Results for point defects in crystals that contain selenium: maximum atomic spin moment and maximum gap near the Fermi level

Calculated maximum atomic spin moment and maximum gap near the Fermi level for 6 point defects in crystals that contain selenium are tabulated here. Method: HSE06@PBE, program: GPAW. Geometries come from an earlier relaxation with PBE.

```
crystal	crystal structure	defect	max. spin moment of an atom (μB)	max. gap near the Fermi level (eV)
W2MoSeS5	–	Br-doped, sheet, cell of 27 atoms	0.36	1.18
Al4Te2SeS	Pm	As-doped, cell of 32 atoms	0.21	1.28
WSeS	–	S-on-W antisite, sheet, cell of 36 atoms	0.12	1.01
MoSeS	–	12.5% P, sheet	0.14	1.48
SnSe2	I-42d	As-doped, cell of 30 atoms	0.29	1.32
AlGa5Se6	–	Ga vacancy (site 3 of 3), sheet, cell of 35 atoms	0.15	2.06
```

The Ga vacancy in AlGa5Se6 has the largest maximum gap near the Fermi level (2.06 eV), the S-on-W antisite in WSeS the smallest (1.01 eV). Knowing the maximum gap near the Fermi level of a crystal here says little about its maximum atomic spin moment.